# Calculated densities of states near the Fermi level for crystals that contain tungsten

Calculated densities of states near the Fermi level for 11 crystals that contain tungsten are tabulated here. Method: PBE, program: GPAW 26.7.0. These calculations use structures previously relaxed with PBEsol. Unlike the other columns, the mean atomic mass needs no calculation: the formula fixes it.

| crystal | mean atomic mass (u) | DOS within 0.2 eV of the Fermi level (states/eV per atom) |
|---|---|---|
| IrW (Pmma) | 188 | 0.61 |
| TaW2MoN4 (P3m1) | 88 | 0.71 |
| Ti2CuW3 (C2) | 118 | 1.05 |
| W2S3O3 (Cmmm) | 64 | 0.29 |
| Mg2WB6 (P6/mmm) | 33 | 0.25 |
| GaW3N (Pm-3m) | 127 | 0.49 |
| TaW (Cmmm) | 182 | 0.72 |
| CoNiWSi6 (P3m1) | 52 | 0.28 |
| TaW2N3 (P-6m2) | 98 | 0.41 |
| Ru3W (P6_3/mmc) | 122 | 1.03 |
| WMo3 (P4/mmm) | 118 | 0.55 |

Ti2CuW3 has the highest density of states near the Fermi level (1.05 states/eV per atom), Mg2WB6 the lowest (0.25 states/eV per atom). The density of states near the Fermi level and the mean atomic mass tend to rise together, with some exceptions. The comparison between Ti2CuW3 and IrW breaks the pattern. The density of states near the Fermi level is 1.05 states/eV per atom for Ti2CuW3 and 0.61 states/eV per atom for IrW, but the mean atomic mass of Ti2CuW3, 118 u, is lower than the 188 u found for IrW. Likewise, TaW2MoN4 has a higher density of states near the Fermi level than GaW3N (0.71 states/eV per atom against 0.49 states/eV per atom) while its mean atomic mass (88 u) is lower than that of GaW3N (127 u). The density of states near the Fermi level of TaW2MoN4 is 0.71 states/eV per atom, that of TaW is 0.72 states/eV per atom, nearly the same. The mean atomic mass is 88 u for TaW2MoN4 but 182 u for TaW.